# Calculated density and lattice parameter a of crystals of space group P-4m2 that contain tellurium

This section reports density and lattice parameter a of 6 crystals of space group P-4m2 that contain tellurium, computed with SCAN+rVV10 in VASP.

| crystal | density (g/cm³) | a (Å) |
|---|---|---|
| Al3CuAs2Te2 | 4.63 | 4.100 |
| KIn3Sb2Te2 | 4.71 | 4.578 |
| NaIn3Sb2Te2 | 4.98 | 4.575 |
| LiIn3Sb2Te2 | 5.27 | 4.565 |
| In3AgSb2Te2 | 5.84 | 4.575 |
| In3AuSb2Te2 | 6.49 | 4.565 |

Of the crystals listed, In3AuSb2Te2 has the highest density, at 6.49 g/cm³, and Al3CuAs2Te2 the lowest, at 4.63 g/cm³. No clear dependence of the lattice parameter a on the density can be read from the table. The density decreases steadily along the series LiIn3Sb2Te2 5.27 g/cm³, NaIn3Sb2Te2 4.98 g/cm³, KIn3Sb2Te2 4.71 g/cm³.